I calculated the formation energies of 10 crystals of space group Pmm2 with MACE-MPA-0, using MACE 0.3.16, and the values are collected in the table below. The mean atomic mass I list is simply worked out from the formula of each crystal.

```
crystal,formation energy (eV/atom),mean atomic mass (u)
In4Sb3P,-0.1280,106.9
NiAgMo2,0.3268,89.6
GaIn3As3N,-0.0704,81.6
TaRuPb2O6,-1.7620,79.2
HfNbPb2O6,-2.4014,78.2
TaAlCo5Ru,-0.2013,75.5
ZrHf2TiO8,-3.4544,52.0
LiInSn2O6,-1.6441,45.5
Na2TaNbO6,-2.6830,41.6
LiInSi2O6,-2.3257,27.4
```

There is a loose tendency for crystals with a higher mean atomic mass to have a higher formation energy too. Compare HfNbPb2O6 with LiInSn2O6. The mean atomic mass of HfNbPb2O6 is 78.2 u, that of LiInSn2O6 45.5 u, but the formation energy of HfNbPb2O6, −2.4014 eV/atom, is lower than that of LiInSn2O6, −1.6441 eV/atom.

The formation energy ranges from −3.4544 eV/atom for ZrHf2TiO8 up to 0.3268 eV/atom for NiAgMo2. Among the 6 crystals that contain oxygen, the mean formation energy is −2.3784 eV/atom, compared with −0.0182 eV/atom for the remaining ones.